## Calculated formation energy and volume per atom for crystals of space group Cm that contain tin

Calculations with PBEsol in the unnamed plane-wave code give the formation energy and volume per atom shown here. The set holds 14 crystals of space group Cm that contain tin. The mean atomic mass is not a calculated result. It follows from the formula.

\begin{tabular}{lrrr}
\hline
crystal & formation energy (eV/atom) & mean atomic mass (u) & volume per atom (Å³) \\
\hline
Ge5Sn7 & 0.07 & 100 & 29.6 \\
Zn2SnTe2Se & -0.30 & 97 & 29.2 \\
GeSn4Te2S3 & -0.34 & 90 & 25.6 \\
HfSnS4 & -0.81 & 71 & 25.2 \\
Ge11Sn3 & 0.03 & 83 & 25.2 \\
GeSn2C & 0.62 & 81 & 21.5 \\
Si12Ge3Sn & 0.04 & 42 & 21.3 \\
Si2SnPbAs2P2 & 0.00 & 74 & 19.5 \\
Si2Ge2SnC & 0.34 & 55 & 19.1 \\
SiSn6C5 & 0.88 & 67 & 18.1 \\
Si5Sn2C5 & 0.64 & 36 & 18.1 \\
Ge7SnC4 & 0.54 & 56 & 16.0 \\
WSnO5 & -1.85 & 55 & 12.7 \\
Si5SnC6 & -0.03 & 28 & 11.2 \\
\hline
\end{tabular}

Look at volume per atom and mean atomic mass side by side. A larger volume per atom usually comes with a higher mean atomic mass. Si12Ge3Sn goes against this. Its volume per atom is larger than that of SiSn6C5, 21.3 Å³ against 18.1 Å³. Yet its mean atomic mass is lower: 42 u against 67 u. Compare GeSn2C with Si12Ge3Sn. Their volume per atom values, 21.5 Å³ and 21.3 Å³, nearly match. Their mean atomic mass values, 81 u and 42 u, clearly do not.